Using the unnamed code and r2SCAN, the distance to the site's neighbours, change in volume per atom and density of states near the Fermi level were calculated for 10 point defects in crystals that contain niobium. The results are tabulated below.

| crystal | crystal structure | defect | mean distance to neighbours (Å) | change in volume (%) | DOS within 0.4 eV of the Fermi level (states/eV per atom) |
|---|---|---|---|---|---|
| Ti3NbAl2N2 | P3m1 | Sn-doped, cell of 32 atoms | 2.580 | 1.88 | 0.41 |
| NbB | Cmcm | P-doped, cell of 28 atoms | 2.064 | 1.85 | 0.27 |
| NbC | rock salt | 3.7% N | 2.295 | -0.11 | 0.35 |
| NbB2 | P6/mmm | 12.5% Al | 2.027 | 9.44 | 0.33 |
| Nb | bcc | 12.5% As | 2.832 | -2.88 | 0.63 |
| Hf2Ta3NbC6 | Pm | B-doped, cell of 24 atoms | 2.291 | 0.76 | 0.26 |
| Nb3Ru | P4/mmm | Mo-doped, cell of 32 atoms | 2.763 | -0.39 | 0.57 |
| NbS | NiAs type | W-doped, cell of 48 atoms | 2.497 | -0.39 | 0.60 |
| NbSi5C6 | P3m1 | 16.7% B | 2.079 | 1.95 | 0.05 |
| Ta2Nb3N5 | P-6m2 | 20% O | 2.289 | 0.72 | 0.26 |

Of all entries, Nb with 12.5% As shows the highest density of states near the Fermi level (0.63 states/eV per atom). At the other end stands NbSi5C6 with 16.7% B, with 0.05 states/eV per atom. A larger distance to the site's neighbours usually goes with a higher density of states near the Fermi level in this table.

A case that does not fit is the comparison of B-doped Hf2Ta3NbC6 (distance to the site's neighbours 2.291 Å, density of states near the Fermi level 0.26 states/eV per atom) with NbB2 with 12.5% Al (distance to the site's neighbours 2.027 Å, density of states near the Fermi level 0.33 states/eV per atom), where the larger distance to the site's neighbours is accompanied by a lower density of states near the Fermi level. For the 3 entries that contain carbon, the density of states near the Fermi level averages 0.22 states/eV per atom. The corresponding mean for the other entries is 0.44 states/eV per atom.